# Computed minimum direct gap, mean nearest-neighbour distance and formation energy for a set of crystals that contain aluminium

The 11 crystals that contain aluminium below are listed with their minimum direct gap, mean nearest-neighbour distance and formation energy, computed by LDA in CP2K.

```json
[
  {"crystal": "AlPO4 (P6_422)", "minimum direct gap (eV)": 5.5, "mean nearest-neighbour distance (Å)": 1.556, "formation energy (eV/atom)": -2.844},
  {"crystal": "Al3B3PN5 (Amm2)", "minimum direct gap (eV)": 1.8, "mean nearest-neighbour distance (Å)": 1.596, "formation energy (eV/atom)": -0.796},
  {"crystal": "Al2O3 (R3m)", "minimum direct gap (eV)": 4.4, "mean nearest-neighbour distance (Å)": 1.848, "formation energy (eV/atom)": -3.282},
  {"crystal": "Al2GaAsN4 (Pm)", "minimum direct gap (eV)": 1.3, "mean nearest-neighbour distance (Å)": 1.896, "formation energy (eV/atom)": -0.811},
  {"crystal": "AlIn3N4 (Cm)", "minimum direct gap (eV)": 0.5, "mean nearest-neighbour distance (Å)": 2.009, "formation energy (eV/atom)": -0.535},
  {"crystal": "Sc3AlN4 (Imm2)", "minimum direct gap (eV)": 1.7, "mean nearest-neighbour distance (Å)": 2.028, "formation energy (eV/atom)": -2.036},
  {"crystal": "Al2Ga3As3P2 (R3m)", "minimum direct gap (eV)": 1.1, "mean nearest-neighbour distance (Å)": 2.387, "formation energy (eV/atom)": -0.444},
  {"crystal": "Al4As3P (Pmm2)", "minimum direct gap (eV)": 1.4, "mean nearest-neighbour distance (Å)": 2.397, "formation energy (eV/atom)": -0.529},
  {"crystal": "AlGa2As3 (P3m1)", "minimum direct gap (eV)": 0.8, "mean nearest-neighbour distance (Å)": 2.433, "formation energy (eV/atom)": -0.384},
  {"crystal": "Al4InSb5 (R3m)", "minimum direct gap (eV)": 0.9, "mean nearest-neighbour distance (Å)": 2.651, "formation energy (eV/atom)": -0.167},
  {"crystal": "AlSbTeSe2 (R3m)", "minimum direct gap (eV)": 0.5, "mean nearest-neighbour distance (Å)": 2.718, "formation energy (eV/atom)": -0.382}
]
```

The formation energy is highest for Al4InSb5 and lowest for Al2O3, at -0.167 eV/atom and -3.282 eV/atom respectively. The table shows a broad positive relation between formation energy and mean nearest-neighbour distance: a higher formation energy usually accompanies a larger mean nearest-neighbour distance. Counter to this, Al3B3PN5 combines a higher formation energy than Sc3AlN4 (-0.796 eV/atom against -2.036 eV/atom) with a smaller mean nearest-neighbour distance (1.596 Å against 2.028 Å).